Below, 17 point defects in crystals that contain sulfur are listed together with their gap between filled and empty levels and outward shift of the neighbours. All values were obtained from calculations with PBE+D3(BJ) in VASP.

```
crystal       crystal structure                                                                                       defect  gap between filled and empty levels (eV)  mean outward shift of neighbours (Å)
ZrSnS4                     P3m1                                                                 Zr vacancy, cell of 23 atoms                                      1.11                                   0.0
ZrHf2Se2S4                 C2/m                                                          Se-on-Hf antisite, cell of 27 atoms                                      0.76                                   0.0
Mo4Se3S5                   P3m1                                             Se-on-S antisite (site 5 of 5), cell of 36 atoms                                      0.58                                   0.0
W3MoSe5S3                  P3m1                                                    S vacancy (site 2 of 3), cell of 35 atoms                                      0.53                                   0.0
WMo3Te2Se3S3                 Pm                                             S-on-Se antisite (site 3 of 3), cell of 24 atoms                                      0.50                                   0.0
WS2                    P6_3/mmc                                                                  S vacancy, cell of 23 atoms                                      0.40                                   0.0
ZrHf2Se3S3                 P3m1                                                   Hf vacancy (site 2 of 2), cell of 35 atoms                                      0.35                                   0.2
SnSeS                      P3m1                                                   Se vacancy (site 2 of 3), cell of 35 atoms                                      0.34                                   0.0
SbSI                       Pnma                                                           Sb-on-I antisite, cell of 24 atoms                                      0.33                                  -0.1
In4TeSe2S                  P3m1                                            Te-on-Se antisite (site 1 of 2), cell of 32 atoms                                      0.30                                   0.1
Mo4SeS7                      Cm                                                    S vacancy (site 4 of 7), cell of 23 atoms                                      0.23                                   0.0
Hf3Se2S4                  P-3m1                                             Se-on-S antisite (site 1 of 2), cell of 36 atoms                                      0.06                                   0.0
MoSeS                     P-6m2  Se-on-Mo antisite (next to 6 S), +0.8% biaxial strain in the (0001) plane, cell of 24 atoms                                      0.06                                   0.1
W3MoSe4S4                    Pm                                             Se-on-W antisite (site 1 of 3), cell of 24 atoms                                      0.03                                   0.1
Mo2SeS3                  Pmn2_1                                          Mo vacancy (next to 3 S and 3 Se), cell of 23 atoms                                      0.03                                  -0.1
GaInS2                      R3m                                                                 Ga vacancy, cell of 27 atoms                                      0.00                                  -0.5
WMoSe2S2                   P3m1                                                           Se-on-W antisite, cell of 24 atoms                                      0.00                                   0.1
```

The gap between filled and empty levels shows no clear dependence on the outward shift of the neighbours among these crystals. Averaged over the 3 crystals that contain zirconium, the gap between filled and empty levels is 0.74 eV, compared with 0.24 eV for the rest of the table.